Crystals of space group P-3m1 that contain nitrogen: net spin moments per atom

For 9 crystals of space group P-3m1 that contain nitrogen the net spin moments per atom were computed with PBE, using VASP 6.6.1, and the results are listed below. Keep in mind that the average atomic mass is simply worked out from the formula and involves no calculation of the crystal.

| crystal | net moment per atom (μB) | mean atomic mass (u) |
|---|---|---|
| CrWN2 | 0.03 | 65.96 |
| CrMoN2 | 0.05 | 43.99 |
| Sc5NiN6 | 0.08 | 30.63 |
| Sc5FeN6 | 0.08 | 30.39 |
| ZrHfVN3 | 0.12 | 60.45 |
| ZrVN2 | 0.28 | 42.55 |
| Ti2CrN3 | 0.37 | 31.63 |
| Mn9AgIr2N3 | 1.85 | 68.58 |
| Mn9Ag2IrN3 | 1.93 | 62.96 |

Of all the entries, Mn9Ag2IrN3 comes out with the largest net spin moment per atom (1.93 μB) and CrWN2 with the smallest (0.03 μB). Comparing the net spin moment per atom with the mean atomic mass across the table, no obvious trend shows up.